Below are the shear modulus, formation energy and bulk modulus of 19 crystals of four elements, each obtained from a SevenNet-l3i5 calculation in SevenNet 0.13.0.

```
crystal      structure  shear modulus (GPa)  formation energy (eV/atom)  bulk modulus (GPa)
AlInFe6C2        Fm-3m                   70                     -0.1233              236.80
HfSiSn2O8         P2/m                  100                     -2.2634              207.43
KLiTa2O6         Fm-3m                  107                     -2.6138              191.23
Al4Co2NiPt      P4/mmm                   50                     -0.7437              180.12
Ti6VSiC4         P-6m2                   80                     -0.7149              175.21
Ba2SrNb3O9      P4/mmm                   74                     -2.7639              167.56
AlGaCu2O4         Imm2                   62                     -1.7008              158.88
Ni3PtSiGe3          Pm                   40                     -0.4082              147.44
YInSi2O7            C2                   57                     -2.7286              138.30
Ni2Cu3AgSn2         Pm                   25                     -0.0301              118.34
Li2TaNbO6         Pmm2                   57                     -2.5289              116.70
Co2NiCuSn4        C2/m                   20                     -0.0711              116.08
Al5Cu2Ag2Rh         Cm                   32                     -0.2932              109.08
Pb2Sb3AsO12       P312                   43                     -1.3804               94.88
HfGeN2O             Cm                   44                     -1.3328               88.13
Ga5Sb2PN2           Cm                   12                      0.0117               56.36
Ga4Sb2AsP           Pm                   26                     -0.2361               51.46
Al2In4Sb3N3         Cm                   12                     -0.0010               39.37
Sr2Li2AlSn      P6_3mc                   13                     -0.3053               24.76
```

In most cases, the formation energy is lower where the shear modulus is higher. AlInFe6C2 has a higher shear modulus than Pb2Sb3AsO12 (70 GPa against 43 GPa). Its formation energy is nevertheless higher: -0.1233 eV/atom against -1.3804 eV/atom. For Ga5Sb2PN2 the formation energy is 0.0117 eV/atom, the highest formation energy listed. For Ba2SrNb3O9 it is -2.7639 eV/atom, the lowest formation energy listed.